## Young's modulus and formation energy of crystals of four elements

For 10 crystals of four elements, the Young's modulus and formation energy were obtained from PET-OMAD-S calculations in UPET 0.3.1 and are collected in the following table. These calculations do not reveal whether each of the crystals can be produced. Several of them have so far been described only on paper.

```
crystal,structure,Young's modulus (GPa),formation energy (eV/atom)
Zr2Hf2CN3,Cmmm,374.2,-1.76
ScAgSeS,R3m,32.9,-1.14
ScAlInN3,C2/m,299.4,-0.99
Mg2CdHgSe4,Pmm2,35.9,-0.79
AlGa3In4N8,Pm,183.6,-0.38
WMoSi2Ge2,Amm2,353.4,-0.31
TiNbAl4Cu2,P-4m2,142.7,-0.22
LiAuRh2Pb8,P422,54.4,-0.09
Cu5PdAs2P2,Fmm2,54.5,0.06
Ta2Nb2Bi3As,C2,138.3,0.16
```

No consistent trend linking the formation energy to the Young's modulus can be identified from the values listed. Of all entries, Ta2Nb2Bi3As shows the highest formation energy (0.16 eV/atom) and Zr2Hf2CN3 the lowest (-1.76 eV/atom). The mean formation energy amounts to -1.04 eV/atom for the 3 crystals that contain nitrogen and to -0.33 eV/atom for the others.